**Table of mean nearest-neighbour distance and Poisson's ratio for crystals that contain oxygen**

This section reports mean nearest-neighbour distance and Poisson's ratio of 9 crystals that contain oxygen, computed with PBE in the unnamed code.

| crystal | structure | mean nearest-neighbour distance (Å) | Poisson's ratio |
|---|---|---|---|
| SiO2 | P4_2/mnm | 1.7739 | 0.20 |
| LuGaIn2O6 | R3 | 2.0808 | 0.32 |
| Na3LiH8Cl4O4 | C2/m | 1.4907 | 0.27 |
| CaAl2Ga2O7 | P-1 | 1.8286 | 0.33 |
| LuAl3O6 | R3 | 1.9148 | 0.27 |
| Zn3CdO4 | Pm-3m | 2.2346 | 0.34 |
| NbCrO4 | Cmmm | 1.9934 | 0.29 |
| CrHO2 | Pnma | 1.4006 | 0.24 |
| LaYAl2O6 | Imm2 | 1.9992 | 0.27 |

Zn3CdO4 has the highest Poisson's ratio in this set (0.34). The lowest value is that of SiO2 (0.20). Crystals with a larger mean nearest-neighbour distance tend to have a higher Poisson's ratio as well, though not in every case. The tendency does not hold for LaYAl2O6 compared with CaAl2Ga2O7. With a larger mean nearest-neighbour distance (1.9992 Å, against 1.8286 Å for CaAl2Ga2O7), LaYAl2O6 has a lower Poisson's ratio, 0.27 against 0.33.